**Crystals of space group P31m and their calculated band gap, effective electron mass and lattice parameter a**

Listed below are the band gap, effective electron mass and lattice parameter a of 13 crystals of space group P31m, as calculated in VASP 6.6.1 with PBE+D3(BJ).

| crystal | band gap (eV) | electron mass (mₑ) | a (Å) |
|---|---|---|---|
| Ga6In6Te2Se9S | 0.356 | 0.1 | 6.7909 |
| GaIn3TeSe2S | 0.383 | 0.1 | 6.9020 |
| Ga6In6TeSe9S2 | 0.537 | 0.1 | 6.7266 |
| Ga3In9TeSe6S5 | 0.578 | 0.1 | 6.7836 |
| Ga6In6TeSe5S6 | 0.503 | 0.1 | 6.6294 |
| Mg3Zn2CdSe3S3 | 1.845 | 0.2 | 7.0296 |
| Ca6Bi3Br2Cl | 1.030 | 0.2 | 8.0773 |
| GeSn2Pb3P6 | 0.435 | 0.3 | 6.8183 |
| Sb2I3Cl3 | 2.189 | 0.5 | 7.1255 |
| Al4TeSe2S | 1.075 | 0.5 | 6.5106 |
| Al4Te2SeS | 0.870 | 0.5 | 6.6739 |
| La3Sc2GaTe9 | 0.588 | 0.6 | 7.8470 |
| Ca6P3Br2Cl | 1.940 | 0.8 | 7.3183 |

- On the whole, the effective electron mass is larger where the band gap is larger.
- Mg3Zn2CdSe3S3 departs from this tendency: its band gap is larger than that of La3Sc2GaTe9 (1.845 eV against 0.588 eV), yet its effective electron mass is smaller (0.2 mₑ against 0.6 mₑ).
- Another case of this kind concerns Ga3In9TeSe6S5 and GeSn2Pb3P6. Of the two, Ga3In9TeSe6S5 has the larger band gap, 0.578 eV as opposed to 0.435 eV, whereas its effective electron mass is smaller: 0.1 mₑ against 0.3 mₑ for GeSn2Pb3P6.